# Surface energy and work function for films with (0001) faces

This table holds calculated surface energy and work function for 10 films with (0001) faces. The method is PBEsol, and the program is CP2K.

| crystal | crystal structure | film | surface energy (J/m²) | work function (eV) |
|---|---|---|---|---|
| Ni3S2(0001) | R32 | 14.0 Å | 1.571 | 5.388 |
| WSiGe(0001) | P3_212 | 11.1 Å | 1.669 | 4.494 |
| Rh2S3(0001) | R-3c | 5.3 Å | 1.206 | 5.106 |
| Ti(0001) | P6/mmm | 6.5 Å | 2.113 | 3.181 |
| WSi2(0001) | P6_222 | 11.0 Å | 2.194 | 4.422 |
| Co(0001) | hcp | 5.9 Å | 2.737 | 4.764 |
| Te(0001) | P3_121 | 9.9 Å | 0.497 | 4.505 |
| TaSiGe(0001) | P3_212 | 6.6 Å | 2.271 | 4.498 |
| TlMo3Te3(0001) | P6_3/m | 4.6 Å | 0.932 | 4.515 |
| Ru(0001) | hcp | 17.2 Å | 3.048 | 5.193 |

- The highest surface energy belongs to Ru(0001) (3.048 J/m²), the lowest to Te(0001) (0.497 J/m²).
- Here work function says little about surface energy.
- For Te(0001) and TaSiGe(0001), work function is nearly equal (4.505 eV against 4.498 eV), while surface energy differs clearly (0.497 J/m² against 2.271 J/m²).